# A table of shear modulus and density for crystals of three elements

For this table we took 8 crystals of three elements and ran PET-OMAD-S calculations in UPET to get their shear modulus and density.

```
crystal,structure,shear modulus (GPa),density (g/cm³)
ScAl3Ir4,Im-3m,115,13.2
ScAl2N3,P3m1,74,3.3
Mg2FeH6,Fm-3m,62,2.9
Sc2GeS4,Cmme,45,3.5
Si4GeSn3,P-43m,32,4.4
InNiBi,half-Heusler,31,10.0
Li2TlCd,F-43m,16,7.2
Mg5SeS4,R3m,16,2.4
```

Of all the crystals, ScAl3Ir4 had the highest density, 13.2 g/cm³, and Mg5SeS4 had the lowest density, 2.4 g/cm³. Knowing the density of a crystal in this set told us little about its shear modulus.